Table of formation energy, minimum direct gap and volume per atom for crystals of space group Pmm2

For 15 crystals of space group Pmm2, the formation energy, minimum direct gap and volume per atom were calculated with LDA using SIESTA 5.4.2. The results are given in the table below.

```
crystal     formation energy (eV/atom)  minimum direct gap (eV)  volume per atom (Å³)
Ga2In2AsP3                       −0.27                      0.7                22.983
WMo3Te8                          −0.20                      0.7                24.166
TaSn2SbO6                        −1.95                      0.8                15.057
ZrTiN2Cl2                        −2.16                      0.9                17.184
SrCaAsI                          −1.31                      1.1                41.167
WMo3Se8                          −0.69                      1.1                19.533
MgCdTeSe                         −0.72                      1.3                29.921
TaPb2BiO6                        −1.99                      1.4                16.166
Ga2B2PN3                         −0.32                      1.4                12.895
ZnSn3O4                          −1.43                      1.6                16.673
ScTaSn2O6                        −2.73                      2.0                13.080
Ta2O5                            −3.25                      2.6                12.030
BaZr2SnO6                        −3.40                      3.0                14.178
BaHf2SnO6                        −3.41                      3.2                13.840
BaHf2PbO6                        −3.44                      3.7                13.841
```

Among these crystals, the volume per atom reached its maximum of 41.167 Å³ for SrCaAsI and its minimum of 12.030 Å³ for Ta2O5. Crystals with a larger volume per atom generally had a smaller minimum direct gap, although the trend was not strict. Compared with TaSn2SbO6, MgCdTeSe had a larger volume per atom (29.921 Å³ against 15.057 Å³) but a larger minimum direct gap (1.3 eV against 0.8 eV), contrary to the trend. Grouping the crystals showed that the 8 that contain oxygen had an average volume per atom of 14.358 Å³, while the remaining ones had an average of 23.978 Å³.